# The maximum atomic spin moment and gap between filled and empty levels of point defects in crystals that contain sulfur

Calculated maximum atomic spin moment and gap between filled and empty levels are given for 11 point defects in crystals that contain sulfur. The calculations were done with HSE06@PBE in GPAW 26.7.0. Before these calculations, the structures had been relaxed with PBEsol.

| crystal | crystal structure | defect | max. spin moment of an atom (μB) | gap between filled and empty levels (eV) |
|---|---|---|---|---|
| CdSO4 | Pmn2_1 | S-on-Cd antisite, cell of 24 atoms | 0.87 | 2.0 |
| ZnHgSeSO8 | Pm | N-doped, cell of 24 atoms | 0.30 | 2.0 |
| In2S3 | Cc | 25% Mg | 0.30 | 1.3 |
| InPS4 | C2 | 12.5% As, +0.75% biaxial strain in the (100) plane | 0.29 | 1.4 |
| Al2CdS4 | I-4 | Au-doped, cell of 35 atoms | 0.26 | 0.8 |
| As2S3 | – | Cl-doped, sheet, cell of 20 atoms | 0.26 | 1.6 |
| Ga2CS | R3m | Ga vacancy (3-fold site), cell of 27 atoms | 0.25 | 1.3 |
| MgCdSeS | R3m | As-doped, cell of 28 atoms | 0.23 | 0.8 |
| Ga2TeS2 | I4_1md | Ga-on-Te antisite, cell of 30 atoms | 0.19 | 0.7 |
| GaS | – | As-doped, sheet, cell of 36 atoms | 0.19 | 0.8 |
| Cs2HgS2 | Pbam | Ag-doped, cell of 30 atoms | 0.18 | 0.8 |

The maximum atomic spin moment ranges from 0.18 μB for Ag-doped Cs2HgS2 to 0.87 μB for the S-on-Cd antisite in CdSO4. On the whole, the maximum atomic spin moment is larger in crystals whose gap between filled and empty levels is larger. The trend is not without exceptions. Cl-doped As2S3 is an exception. Its gap between filled and empty levels is larger than that of In2S3 with 25% Mg (1.6 eV against 1.3 eV). Yet its maximum atomic spin moment, 0.26 μB, is smaller than that of In2S3 with 25% Mg, 0.30 μB. A mean maximum atomic spin moment of 0.45 μB is obtained for the 3 crystals that contain cadmium. The remaining crystals give 0.24 μB.